**On the effective electron mass, effective hole mass and band gap of crystals of four elements**

For 8 crystals of four elements, the effective electron mass, effective hole mass and band gap were computed with the unnamed code using r2SCAN+SOC. The values are collected in the table below. Before these calculations, all structures were relaxed with r2SCAN. The mean atomic mass is not a calculated result. It follows directly from the chemical formula.

| crystal | structure | electron mass (mₑ) | hole mass (mₑ) | mean atomic mass (u) | band gap (eV) |
|---|---|---|---|---|---|
| CuSiAsS | R3m | 0.254 | 0.4 | 49.65 | 0.4 |
| YSc2AlN4 | R3m | 0.295 | 0.4 | 32.73 | 0.6 |
| Cs3K2AgSb2 | R-3m | 0.213 | 1.1 | 103.54 | 1.4 |
| BaTiAg2S4 | I222 | 0.715 | 0.3 | 66.15 | 0.6 |
| Si14Ge4SnC | P1 | 0.276 | 0.2 | 40.72 | 0.5 |
| YSc2GaN4 | I4/mmm | 0.341 | 0.5 | 38.07 | 0.9 |
| YSc2AlN4 | I4/mmm | 0.298 | 0.4 | 32.73 | 0.7 |
| CdAg2SiS4 | I-42m | 0.214 | 1.0 | 60.56 | 1.4 |

Within this set, Cs3K2AgSb2 shows the largest effective hole mass and Si14Ge4SnC the smallest. Broadly speaking, band gap and effective hole mass move together: the crystals whose band gap is larger mostly show a larger effective hole mass. Counter to this trend, the band gap of BaTiAg2S4 (0.6 eV) is larger than that of CuSiAsS (0.4 eV), and yet the effective hole mass of BaTiAg2S4 (0.3 mₑ) is smaller than that of CuSiAsS (0.4 mₑ). The 3 crystals that contain silver have a mean effective hole mass of 0.8 mₑ, compared with 0.4 mₑ for the rest. Some of the crystals considered here exist only on paper. The calculations say nothing about whether each can be made.